### Computed density, mean nearest-neighbour distance and minimum direct gap of crystals that contain lithium

I calculated the density, mean nearest-neighbour distance and minimum direct gap of 18 crystals that contain lithium with r2SCAN in GPAW. The results are in the table. For completeness: the mean atomic mass is derived from the formula alone.

| crystal | structure | density (g/cm³) | mean nearest-neighbour distance (Å) | mean atomic mass (u) | minimum direct gap (eV) |
|---|---|---|---|---|---|
| LiH | rock salt | 0.81 | 2.01 | 3.97 | 3.64 |
| Li4PH | I4_1/a | 1.14 | 2.01 | 9.96 | 2.03 |
| Li3NbS4 | P-43m | 1.79 | 2.37 | 30.25 | 3.40 |
| Li3SbS4 | P-43m | 1.94 | 2.42 | 33.85 | 3.21 |
| Li5PS4Cl2 | Amm2 | 1.96 | 2.23 | 22.07 | 3.18 |
| LiF | rock salt | 2.63 | 2.02 | 12.97 | 10.01 |
| Li3SbS3 | R-3 | 2.67 | 2.48 | 34.11 | 2.65 |
| LiScS2 | R-3m | 2.68 | 2.60 | 29.00 | 2.81 |
| NaLi5Sb2 | P3m1 | 2.92 | 2.78 | 37.65 | 1.90 |
| Li3SbTe4 | P-43m | 3.44 | 2.77 | 81.62 | 1.19 |
| Li2MgGeSe4 | I-42m | 3.67 | 2.44 | 53.34 | 2.16 |
| Cs2LiLuCl6 | Fm-3m | 3.89 | 2.81 | 66.04 | 5.86 |
| BaLi2Se2 | I4/mmm | 4.40 | 2.76 | 61.83 | 2.10 |
| LiAsSe2 | C2/m | 4.42 | 2.49 | 59.95 | 0.51 |
| LiAgS | half-Heusler | 4.55 | 2.59 | 48.96 | 0.68 |
| Li2CuSb | F-43m | 5.26 | 2.73 | 49.80 | 1.40 |
| BaLiBi | P-6m2 | 5.74 | 3.14 | 117.75 | 0.78 |
| LiTaO3 | R-3c | 7.34 | 1.98 | 47.18 | 3.84 |

In most cases, the crystal with the higher density also has the higher mean atomic mass. An exception is LiTaO3: its density is higher than that of Li3SbTe4 (7.34 g/cm³ against 3.44 g/cm³), yet its mean atomic mass is lower (47.18 u against 81.62 u). The heavier atoms of Li3SbTe4 are outweighed by the room they take up: 39.4 Å³ per atom, against 10.7 Å³ for LiTaO3. Because density is mean atomic mass divided by volume per atom, Li3SbTe4 ends up the less dense crystal. Li2CuSb and Cs2LiLuCl6 do not fit the tendency either. With 5.26 g/cm³, the density of Li2CuSb is higher than the 3.89 g/cm³ of Cs2LiLuCl6, but the mean atomic mass of Li2CuSb is lower, at 49.80 u against 66.04 u. Although its atoms are heavier, Cs2LiLuCl6 is less dense than Li2CuSb, because its volume per atom is larger: 28.2 Å³ against 15.7 Å³. Density is mean atomic mass over volume per atom, so the extra room outweighs the extra mass. The density is highest for LiTaO3 (7.34 g/cm³) and lowest for LiH (0.81 g/cm³).